Calculated minimum direct gaps of crystals of space group P3m1 that contain carbon

The table lists the minimum direct gaps of 10 crystals of space group P3m1 that contain carbon, which I calculated with revTPSS in VASP. The geometries used here had been relaxed with PBEsol in advance. The mean atomic mass is taken from the formula and is not an output of the calculations.

| crystal | mean atomic mass (u) | minimum direct gap (eV) |
|---|---|---|
| SnC | 65 | 0.731 |
| SiPbC2 | 65 | 0.316 |
| HfSiC2 | 58 | 0.736 |
| SiSnC2 | 43 | 1.897 |
| ZrSiC2 | 36 | 0.722 |
| HfSi4C5 | 35 | 1.360 |
| ZrSi4C5 | 26 | 1.064 |
| TiSiC2 | 25 | 0.802 |
| Si4GeC5 | 25 | 2.831 |
| Si3CO8 | 19 | 5.321 |

The minimum direct gap and the mean atomic mass tend to run against each other: a larger minimum direct gap mostly comes with a lower mean atomic mass. This does not hold for SiSnC2 and TiSiC2. With 1.897 eV against 0.802 eV, SiSnC2 has the larger minimum direct gap, yet its mean atomic mass is higher: 43 u against 25 u.